Below are calculated distance to the site's neighbours and change in volume per atom for 19 point defects in crystals that contain aluminium. The method throughout is MACE-MPA-0, and the code is MACE.

| crystal | crystal structure | defect | mean distance to neighbours (Å) | change in volume (%) |
|---|---|---|---|---|
| AlIn5N6 | P3m1 | As-doped, cell of 48 atoms | 2.4925 | 2.57 |
| TaNbAl2O8 | Pnc2 | W-doped, cell of 48 atoms | 1.9657 | -0.25 |
| NbAl2Co | P4/mmm | 12.5% Hf | 2.7655 | 0.86 |
| Al3Cu | C2/m | 3.33% Ga | 2.8187 | 0.23 |
| AlBAs2 | Cm | Si-doped, cell of 32 atoms | 2.3989 | 2.49 |
| Y3AlO6 | R3 | Zn-doped, cell of 40 atoms | 2.1725 | 2.35 |
| YAlO3 | Imma | Ti-doped, cell of 40 atoms | 2.0609 | -0.73 |
| Al4GaN5 | R3m | 20% O | 2.1558 | 14.42 |
| Al2Cu | I4/mcm | Zn-doped, cell of 24 atoms | 2.9422 | -0.21 |
| Ta3AlC2 | P6_3/mmc | Nb-doped, cell of 48 atoms | 2.2404 | 0.22 |
| Sc2AlN3 | P4/mmm | Se-doped, cell of 48 atoms | 2.4910 | 6.47 |
| AlIn4Sb5 | Cm | Pb-doped, cell of 30 atoms | 2.9833 | 0.95 |
| AlIn4P5 | R3m | As-doped, cell of 30 atoms | 2.6445 | 0.61 |
| Ti2NbAlCo8 | Pmm2 | Pt-doped, cell of 24 atoms | 2.5152 | 2.30 |
| Ti3Ta3Al2C4 | P3m1 | Nb-doped, cell of 48 atoms | 2.1560 | 0.31 |
| AlCo | CsCl type | Cu-doped, cell of 32 atoms | 2.5156 | 0.71 |
| Al5Sb2As2P | Cm | S-doped, cell of 30 atoms | 2.4931 | -2.67 |
| Al4CuRu | R-3m | Pb-doped, cell of 24 atoms | 2.6993 | 2.28 |
| Nb4AlC3 | P6_3/mmc | 16.7% Si | 2.9869 | -0.47 |

The largest change in volume per atom belongs to Al4GaN5 with 20% O, with 14.42 %, and the smallest change in volume per atom to S-doped Al5Sb2As2P, with -2.67 %. We see no clear connection between the distance to the site's neighbours and the change in volume per atom in these crystals. Split the table in two: the 3 crystals that contain nitrogen average 7.82 % in change in volume per atom, and the rest average 0.56 %.